Mean nearest-neighbour distance and density of crystals that contain silver

The table lists the mean nearest-neighbour distance and density of 14 crystals that contain silver, calculated with PBEsol in Quantum ESPRESSO 7.5. The column of mean atomic mass is taken from the formula alone.

```
crystal	mean atomic mass (u)	mean nearest-neighbour distance (Å)	density (g/cm³)
In6AgHg (P-6m2)	124.7	3.187	8.657
In2Ag2Bi (Cm)	130.9	2.980	9.680
AgAu (WC type)	152.4	2.866	15.047
Cd2AgAu (Heusler)	132.4	2.864	12.153
NiAg2Sn (Pmn2_1)	98.3	2.742	10.174
AlAg (Pmmn)	67.4	2.693	6.957
AlCuAgPt (Pmmm)	98.4	2.636	11.532
InAgSe2 (I-42d)	95.2	2.606	5.796
CuAg2 (I4/mcm)	93.1	2.550	10.094
AgCl (wurtzite)	71.7	2.545	4.663
Al2CoAg (P4/mmm)	55.2	2.539	6.744
Zn4Ni3Ag (Cmmm)	68.2	2.506	9.163
CuAg2SbSe4 (Amm2)	89.6	2.476	6.416
AgIO3 (P6_3)	56.6	1.962	5.804
```

In most pairs of crystals, the one with the larger mean nearest-neighbour distance also has the higher mean atomic mass. Compare AlAg and CuAg2: the mean nearest-neighbour distance is 2.693 Å against 2.550 Å, so larger for AlAg, but the mean atomic mass of AlAg, 67.4 u, is lower than the 93.1 u of CuAg2.